Calculated mean nearest-neighbour distance, shear modulus, minimum optical phonon frequency and bulk modulus of crystals that contain iron

Listed here are the mean nearest-neighbour distance, shear modulus, minimum optical phonon frequency and bulk modulus of 10 crystals that contain iron, each value calculated with EAM in LAMMPS.

| crystal | structure | mean nearest-neighbour distance (Å) | shear modulus (GPa) | min. optical phonon at Γ (cm⁻¹) | bulk modulus (GPa) |
|---|---|---|---|---|---|
| Fe2Co2Ni3 | I4mm | 2.50 | 61.32 | 91.20 | 158 |
| Fe3CoNiPd | Amm2 | 2.54 | 44.89 | 138.77 | 146 |
| Fe3Ni5Pt8 | Amm2 | 2.59 | 55.59 | 47.40 | 213 |
| Fe2CoPt | Pmm2 | 2.55 | 42.04 | 70.70 | 172 |
| Fe3PdPt3 | R3 | 2.57 | 55.08 | 88.82 | 225 |
| Fe3CoNiPt | P3m1 | 2.42 | 75.20 | 125.72 | 209 |
| Fe2Co3Ni3 | Fmmm | 2.51 | 60.23 | 106.78 | 161 |
| Fe3Cu5 | P4mm | 2.54 | 37.58 | 118.65 | 130 |
| Fe2Ni5Pt | Cmmm | 2.49 | 63.13 | 103.63 | 177 |
| Fe2Ni2Pd3Pt | Amm2 | 2.60 | 52.19 | 74.66 | 164 |

The mean nearest-neighbour distance and the minimum optical phonon frequency tend to move in opposite directions, with some exceptions. One deviation concerns Fe3CoNiPd and Fe2Ni5Pt: with 2.54 Å against 2.49 Å, Fe3CoNiPd has the larger mean nearest-neighbour distance, yet its minimum optical phonon frequency, 138.77 cm⁻¹, is higher than the 103.63 cm⁻¹ of Fe2Ni5Pt. Averaged over the 6 crystals that contain platinum, the minimum optical phonon frequency is 85.16 cm⁻¹. For the rest it is 113.85 cm⁻¹. No crystal here has a minimum optical phonon frequency above that of Fe3CoNiPd (138.77 cm⁻¹) or below that of Fe3Ni5Pt8 (47.40 cm⁻¹). These results say nothing about whether each crystal can be made. Some of the crystals have so far been described only on paper.